The bulk modulus and elastic constant C11 of crystals that contain chromium

The 16 crystals that contain chromium in the table below were calculated with PET-OMat-S in UPET, and for each we give the bulk modulus and elastic constant C11.

```
crystal,structure,bulk modulus (GPa),C11 (GPa)
CrFe3Si4,R3,193.4,373
NaCrSeS,R3m,52.7,114
LaScCrGa6,F-43m,79.7,166
Cr4GaTlC2,P-6m2,129.8,231
CrNiSb,P-62m,87.1,130
Cr3Fe3Sn2,P-6m2,119.3,183
CrMoS6,Fm-3m,76.6,160
TiCr3N4,Pm-3m,252.7,515
Cr4MoAs4C,P3m1,164.7,248
CrInCuRu,P4mm,117.9,129
CrIn2FeCu4,R-3m,107.5,173
Cr4AlS8,F-43m,75.7,136
Cr3Mo3Sn2,R32,145.8,209
NbCrCN,R3m,256.0,462
V2CrWN2,P4mm,280.1,436
CrMo5N6,P-3m1,316.1,477
```

As a rule, though not a strict one, the elastic constant C11 increases along with the bulk modulus. One departure concerns CrInCuRu and LaScCrGa6. With 117.9 GPa, CrInCuRu has a higher bulk modulus than LaScCrGa6 with 79.7 GPa, but its elastic constant C11 is lower: 129 GPa compared with 166 GPa. Of all the entries, CrMo5N6 reaches the highest bulk modulus (316.1 GPa), while NaCrSeS has the lowest bulk modulus (52.7 GPa).

Calculations of this kind do not tell us whether all of these crystals can be made, and some of them exist only on paper.